Crystals of four elements: calculated Poisson's ratio, shear modulus, formation energy and bulk modulus

Listed below are 12 crystals of four elements together with their Poisson's ratio, shear modulus, formation energy and bulk modulus, as calculated with SCAN in VASP 6.6.1.

| crystal | Poisson's ratio | shear modulus (GPa) | formation energy (eV/atom) | bulk modulus (GPa) |
|---|---|---|---|---|
| SrZrAl2O6 (P4/mmm) | 0.2179 | 152.7 | -3.33 | 219.77 |
| CaZrAl2O6 (P4/mmm) | 0.2185 | 154.1 | -3.33 | 222.32 |
| Ba2ZrSnO6 (P4/mmm) | 0.2392 | 105.2 | -3.11 | 166.58 |
| MgZrAl2O6 (P4/mmm) | 0.2641 | 123.9 | -3.04 | 221.31 |
| ZrAl2PbO6 (P4/mmm) | 0.2358 | 142.1 | -2.87 | 221.60 |
| Ba2ZrPbO6 (P4/mmm) | 0.2529 | 86.5 | -2.80 | 146.10 |
| Ba2TiPbO6 (Fm-3m) | 0.2526 | 92.8 | -2.72 | 156.57 |
| Al2GaAsP2 (I-4m2) | 0.2485 | 52.4 | -0.59 | 86.77 |
| Al2InAsP2 (I-4m2) | 0.3149 | 33.5 | -0.55 | 79.37 |
| SnPb3Te3Se (P4/mmm) | 0.2519 | 27.4 | -0.39 | 46.10 |
| Al2BAsP2 (I-4m2) | 0.2428 | 62.2 | -0.34 | 100.24 |
| Al3BiSbP (P3m1) | 0.2660 | 33.0 | -0.20 | 59.50 |

On the whole, the shear modulus is lower in crystals whose Poisson's ratio is higher, although not in every case. One exception is MgZrAl2O6: its Poisson's ratio of 0.2641 is higher than that of Al2GaAsP2 (0.2485), but its shear modulus, 123.9 GPa, is higher than the 52.4 GPa of Al2GaAsP2. Whether every crystal listed here can be made is not something these calculations can answer, and some are known only on paper.